## The formation energy and longitudinal speed of sound of selected crystals that contain tantalum, as calculated

For 17 crystals that contain tantalum, we report the formation energy and longitudinal speed of sound as obtained from calculations with PET-MAD-S 1.6, run in UPET 0.3.1.

| crystal | structure | formation energy (eV/atom) | longitudinal speed of sound (km/s) |
|---|---|---|---|
| TaMo2 | P-3m1 | -0.10 | 4.788 |
| Ta7Ir | Pm-3 | -0.24 | 3.989 |
| TiTaRe2 | P2/m | -0.31 | 4.378 |
| Ta4Ru3Os | C2 | -0.33 | 4.603 |
| TaNbSbAs | Cm | -0.38 | 4.978 |
| Ta2WMoCN | P2/m | -0.51 | 5.262 |
| Ta3V2C5 | C2/m | -0.67 | 6.248 |
| Ta4InTe4Se4 | F-43m | -0.67 | 3.007 |
| Ta3NbC2 | C2/m | -0.70 | 5.371 |
| HfTaIr6 | Fm-3m | -0.80 | 4.986 |
| Ta2S5 | Pbam | -0.82 | 2.815 |
| TaNbAsP | Cm | -0.89 | 5.598 |
| Ta4VCN4 | Cm | -1.20 | 6.621 |
| TaNbVN3 | P-6 | -1.21 | 7.079 |
| TaNb2V3N6 | P-6 | -1.23 | 8.349 |
| Ta2VN3 | R32 | -1.37 | 7.110 |
| ZrTaN2 | P-6m2 | -1.64 | 6.568 |

The formation energy is highest for TaMo2, with -0.10 eV/atom, and lowest for ZrTaN2, with -1.64 eV/atom. The longitudinal speeds of sound and formation energies in the table broadly move in opposite directions, so that a crystal with a higher longitudinal speed of sound usually has a lower formation energy. One departure from this trend is TaNbSbAs: its longitudinal speed of sound of 4.978 km/s is higher than that of Ta2S5 (2.815 km/s), yet its formation energy, -0.38 eV/atom, is higher than the -0.82 eV/atom of Ta2S5.